Below, 17 selenium-doped crystals are listed together with their distance to the site's neighbours, change in volume per atom and maximum gap near the Fermi level, which were obtained from PBEsol calculations in the unnamed plane-wave code.

```
crystal     crystal structure                                                             defect  mean distance to neighbours (Å)  change in volume (%)  max. gap near the Fermi level (eV)
SiO2                    I-42d                                         Se-doped, cell of 24 atoms                             2.24                 3.366                                 4.1
Sc2Ge2O7                 C2/m                                         Se-doped, cell of 33 atoms                             2.24                 1.744                                 3.0
GeS2                    I-42d                                         Se-doped, cell of 48 atoms                             2.36                 0.488                                 2.3
PbClF                    Pmmn  Se-doped, −2% biaxial strain in the (100) plane, cell of 24 atoms                             2.80                 4.845                                 2.2
Zn2BiSbO6                 R-3                                         Se-doped, cell of 30 atoms                             2.58                 4.851                                 2.1
Ti4Bi2O11                C2/m                                         Se-doped, cell of 34 atoms                             2.46                 6.286                                 2.0
TaBiO4                    P-1                                         Se-doped, cell of 24 atoms                             2.54                 5.286                                 1.9
GeO2                 P4_2/mnm                                         Se-doped, cell of 48 atoms                             1.99                 1.557                                 1.6
CuBS2                   I-42d                                         Se-doped, cell of 32 atoms                             2.06                 1.174                                 1.6
Al2GaAs2P                  Cm                                         Se-doped, cell of 36 atoms                             2.53                 0.599                                 1.3
YVO4                   I4_1/a                                         Se-doped, cell of 24 atoms                             2.27                 6.073                                 1.3
CaCu2S2                 P-3m1                                         Se-doped, cell of 45 atoms                             2.47                 0.784                                 1.1
K2PtCl4                P4/mmm                                         Se-doped, cell of 28 atoms                             2.33                 1.344                                 1.1
Ba2In2O5                 Ima2                                         Se-doped, cell of 36 atoms                             2.52                 4.260                                 0.8
Al3Ga2InN6                 Pm                                         Se-doped, cell of 24 atoms                             2.37                 6.724                                 0.7
Al2Ga3As5                 R3m                                         Se-doped, cell of 40 atoms                             2.56                 0.770                                 0.5
ZnTe                   P6_422                                         Se-doped, cell of 24 atoms                             2.52                -1.712                                 0.4
```

No clear relation between the change in volume per atom and the maximum gap near the Fermi level is seen in this table.